**Point defects in crystals that contain bismuth and their calculated substitution energy, distance to the site's neighbours and change in volume per atom**

This table reports calculated substitution energy, distance to the site's neighbours and change in volume per atom for 7 point defects in crystals that contain bismuth. The calculations used PBE+D3(BJ) in the unnamed code.

| crystal | crystal structure | defect | substitution energy (eV) | mean distance to neighbours (Å) | change in volume (%) |
|---|---|---|---|---|---|
| Bi3Sb3Te5Se4 | P1 | As-doped, cell of 30 atoms | 1.0 | 2.83 | -1.736 |
| Bi4Te3 | R-3m | P-doped, cell of 28 atoms | 0.9 | 2.77 | -1.923 |
| MnBi2Te2Se2 | Cm | I-doped, cell of 28 atoms | 0.5 | 3.20 | 2.993 |
| BiSb3Te5Se | R3m | I-doped, cell of 40 atoms | 0.5 | 3.21 | 1.506 |
| BiSbTe2Se | Cm | Ge-doped, cell of 30 atoms | 0.5 | 2.96 | -2.280 |
| Bi8TeSe3 | P3m1 | Sn-doped, cell of 48 atoms | 0.2 | 3.20 | -0.564 |
| Bi3SbTe3Se3 | Cm | Ti-doped, cell of 30 atoms | -0.9 | 2.75 | -1.757 |

With 3.21 Å, I-doped BiSb3Te5Se shows the largest distance to the site's neighbours of the crystals listed, whereas Ti-doped Bi3SbTe3Se3 shows the smallest distance to the site's neighbours, 2.75 Å. The data show a tendency for the distance to the site's neighbours to be larger in crystals whose change in volume per atom is larger. Ti-doped Bi3SbTe3Se3 and Ge-doped BiSbTe2Se run counter to this trend. The change in volume per atom is -1.757 % for Ti-doped Bi3SbTe3Se3 and -2.280 % for Ge-doped BiSbTe2Se, whereas the distance to the site's neighbours is 2.75 Å and 2.96 Å, so that the distance to the site's neighbours of Ti-doped Bi3SbTe3Se3 is smaller despite its larger change in volume per atom. The defects are neutral, and their energies refer to atoms exchanged with the pure elements.